Calculations with PBE in Quantum ESPRESSO gave the formation energy and net spin moment per atom of 8 crystals of four elements. These values are collected in the table. Unlike the other columns, the mean atomic mass is fixed by the formula. It was not calculated.

| crystal | structure | mean atomic mass (u) | formation energy (eV/atom) | net moment per atom (μB) |
|---|---|---|---|---|
| ScMn3Fe3Sn6 | P6mm | 84 | −0.1011 | 1.1 |
| MnFeNi5Pt | Immm | 75 | −0.1599 | 1.3 |
| K2FeCuBr6 | P4/mmm | 68 | −0.9886 | 0.4 |
| Ga2FeNi5N2 | I4/mmm | 52 | −0.1407 | 0.2 |
| NaFe4BiO8 | R3m | 42 | −1.1594 | 1.0 |
| Ca3VBiO7 | I4mm | 41 | −2.1767 | 0.1 |
| Ti4Cr2CN | P-3m1 | 40 | −0.5125 | 0.5 |
| CaLi3MnP3 | R-3 | 26 | −0.6462 | 0.0 |

In most pairs of crystals, the one with the larger net spin moment per atom also has the higher mean atomic mass. Check NaFe4BiO8 and K2FeCuBr6 for yourself. NaFe4BiO8 has the larger net spin moment per atom (1.0 μB, against 0.4 μB for K2FeCuBr6), yet its mean atomic mass (42 u) is lower than that of K2FeCuBr6 (68 u).